All values of band gap and electron affinity in the table refer to 8 sheets that contain antimony and were computed with GPAW 26.7.0 at the PBE0@PBE level. The crystal structures used in these calculations had previously been relaxed at the r2SCAN+D3(BJ) level.

| crystal | form | band gap (eV) | electron affinity (eV) |
|---|---|---|---|
| SbBr3 | 4 layers | 4.13 | 3.385 |
| SbAsI6 | single layer | 3.37 | 3.440 |
| Sb4Se3S3 | 2 layers | 2.14 | 3.790 |
| Bi3SbTe6 | single layer | 1.91 | 3.949 |
| Bi5SbTe9 | single layer | 1.83 | 3.977 |
| BiSb3Te6 | single layer | 1.77 | 3.842 |
| BiSb3Te3Se3 | single layer | 1.56 | 4.142 |
| Bi2Sb2Te5S | 2 layers | 1.32 | 4.096 |

The electron affinity is largest for BiSb3Te3Se3 (4.142 eV) and smallest for SbBr3 (3.385 eV). Across the table, the electron affinity generally runs opposite to the band gap: where the band gap is larger, the electron affinity is usually smaller.

Not all pairs follow the trend. For Bi3SbTe6, the band gap is larger than for BiSb3Te6 (1.91 eV against 1.77 eV), while the electron affinity of Bi3SbTe6 (3.949 eV) is larger than that of BiSb3Te6 (3.842 eV). Averaged over the 5 crystals that contain tellurium, the electron affinity is 4.001 eV, compared with 3.538 eV for the others.